For this report I calculated the surface energy, band gap and density of states near the Fermi level of 10 films that contain cadmium, using PBE in SIESTA, and the results are gathered in the table below.

| crystal | crystal structure | film | surface energy (J/m²) | band gap (eV) | DOS within 0.2 eV of the Fermi level (states/eV per atom) |
|---|---|---|---|---|---|
| CdTe(110) | rock salt | 10.7 Å | 0.400 | 0.000 | 0.4 |
| Cd5Se2S3(11-20) | R-3m | 5.9 Å | 0.723 | 0.000 | 0.4 |
| SrAlCdSi2(11-20) | P3m1 | 6.5 Å | 0.743 | 0.000 | 0.4 |
| Mg5Cd(010) | C2/m | 4.8 Å | 0.864 | 0.000 | 0.5 |
| CdCu2Sn(11-20) | P-6m2 | 4.2 Å | 0.899 | 0.000 | 0.7 |
| YCd2(11-20) | P6/mmm | 5.0 Å | 1.003 | 0.000 | 1.1 |
| CdCu2(110) | I4/mmm | 4.4 Å | 1.163 | 0.000 | 0.4 |
| La2CdCu2(100) | Cmmm | 4.3 Å | 1.216 | 0.000 | 1.3 |
| TiCd(100) | P4/nmm | 10.0 Å | 1.469 | 0.000 | 1.0 |
| Hf2Cd(001) | I4/mmm | 13.7 Å | 2.712 | 0.000 | 1.1 |

The surface energy is highest for Hf2Cd(001), at 2.712 J/m², and lowest for CdTe(110), at 0.400 J/m². On the whole, crystals with a higher density of states near the Fermi level also have a higher surface energy, although the pattern is not perfect. Mg5Cd(010) goes against this. Its density of states near the Fermi level is higher than that of CdCu2(110) (0.5 states/eV per atom against 0.4 states/eV per atom), yet its surface energy is lower (0.864 J/m² against 1.163 J/m²).